The table lists the band gaps of 13 crystals that contain nitrogen, which we calculate with PBE in GPAW 26.7.0. Before these calculations, PBEsol relaxes all crystal structures. We take the mean atomic mass from the formula, not from the calculations.

```
crystal             mean atomic mass (u)  band gap (eV)
TaWN2 (P-6m2)                       98.2           0.00
Cd3PdN (Pm-3m)                      91.5           0.00
AlGa2In3N6 (P3m1)                   49.6           0.26
LaScGaN3 (I4mm)                     49.3           0.17
HfV3N4 (Pm-3m)                      48.4           0.00
MnFe3N (P4/mmm)                     47.3           0.00
TiNbN2 (I4_1/amd)                   42.2           0.00
Ti2SN2 (Cmc2_1)                     31.2           1.39
HfSi5N8 (I-4)                       30.8           3.46
Sc2AlGaN4 (P4/mmm)                  30.3           0.38
ScAl2GaN4 (Cm)                      28.1           3.11
Al5InN6 (R3)                        27.8           2.97
Al2GaN3 (Cmc2_1)                    27.6           3.47
```

HfSi5N8 and Sc2AlGaN4 have nearly the same mean atomic mass (30.8 u and 30.3 u), but clearly different values of band gap: 3.46 eV and 0.38 eV. We see mean atomic mass and band gap move in opposite directions in most rows: a crystal with a higher mean atomic mass usually has a smaller band gap.

AlGa2In3N6 and TiNbN2 go against this tendency. The mean atomic mass of AlGa2In3N6 is higher (49.6 u against 42.2 u), yet its band gap is larger (0.26 eV against 0.00 eV). Averaged over the 5 crystals that contain aluminium, the band gap is 2.04 eV, against 0.63 eV for the remaining crystals.